Calculated surface energy and maximum atomic spin moment of films that contain iron

We calculated the surface energy and maximum atomic spin moment of 8 films that contain iron with PBEsol, using GPAW 26.7.0, and collect the results in the table below.

| crystal | crystal structure | film | surface energy (J/m²) | max. spin moment of an atom (μB) |
|---|---|---|---|---|
| Fe2Si(001) | I4/mmm | 13.2 Å | 3.1 | 2.15 |
| Fe2Co3(001) | C2/m | 7.9 Å | 3.0 | 2.68 |
| Nb2CrFe(110) | P4/mmm | 6.5 Å | 2.7 | 1.36 |
| Fe2Co2NiPt(010) | Amm2 | 7.3 Å | 2.7 | 2.89 |
| FePd(11-20) | R-3m | 5.3 Å | 2.0 | 2.96 |
| MnFeGe4(100) | I422 | 8.8 Å | 1.7 | 2.38 |
| NbFeO4(100) | Cmmm | 6.5 Å | 1.0 | 3.45 |
| Fe2TeSe(11-20) | P-6m2 | 3.9 Å | 0.5 | 1.37 |

No systematic correlation between the surface energy and the maximum atomic spin moment is apparent in these data.